Each row holds one of 10 crystals that contain indium. The columns give transverse speed of sound, mean nearest-neighbour distance and Young's modulus. The values come from calculations with PET-OMat-S+D3(BJ) in UPET.

\begin{tabular}{lrrr}
\hline
crystal & transverse speed of sound (km/s) & mean nearest-neighbour distance (Å) & Young's modulus (GPa) \\
\hline
InBi2SbTe4Se2 (Cm) & 1.54 & 2.93 & 44.14 \\
GaIn2Sb3 (P3m1) & 1.87 & 2.74 & 50.89 \\
In2SbP (Pmn2\_1) & 2.19 & 2.62 & 65.37 \\
In4SbAsP2 (Amm2) & 2.20 & 2.61 & 65.36 \\
Al3GaIn2Sb6 (C2) & 2.20 & 2.69 & 61.83 \\
Ga2InAs3 (P6\_3mc) & 2.39 & 2.49 & 78.08 \\
ScIn2N3 (Cmc2\_1) & 2.89 & 2.12 & 128.21 \\
ScGaInN3 (P3m1) & 3.77 & 2.21 & 246.61 \\
Sc6GaIn2N9 (P-31m) & 4.59 & 2.22 & 297.12 \\
Sc4AlInN6 (Cmmm) & 5.31 & 2.16 & 346.98 \\
\hline
\end{tabular}

In most pairs of crystals, the one with the higher Young's modulus also has the higher transverse speed of sound. The tendency fails for In2SbP and Al3GaIn2Sb6. The Young's modulus is 65.37 GPa for In2SbP and 61.83 GPa for Al3GaIn2Sb6. The transverse speed of sound is 2.19 km/s for In2SbP and 2.20 km/s for Al3GaIn2Sb6, so that of In2SbP is lower. At 346.98 GPa, Sc4AlInN6 has the highest Young's modulus in the table. At the other end stands InBi2SbTe4Se2, with 44.14 GPa.